# Table of band gap and volume per atom for crystals of space group I-4m2 that contain phosphorus

The following table gives the band gap and volume per atom for 6 crystals of space group I-4m2 that contain phosphorus. The values are results of PBE calculations run in VASP.

```
crystal   band gap (eV)  volume per atom (Å³)
In5As4P           0.000                 28.98
Al5As4P           1.476                 22.98
CeFeCoP2          0.000                 15.02
Al2GaP3           1.642                 20.86
Ga5As4P           0.405                 23.13
BaNiCuP2          0.000                 19.14
```

Descending one group of the periodic table in the series Al5As4P 1.476 eV, Ga5As4P 0.405 eV, In5As4P 0.000 eV, the band gap decreases at every step. The volume per atom and the band gap do not appear to be related in any systematic way for these crystals. With a volume per atom of 22.98 Å³, Al5As4P is nearly matched by Ga5As4P (23.13 Å³) in this respect, yet the band gap differs markedly, being 1.476 eV for Al5As4P and 0.405 eV for Ga5As4P.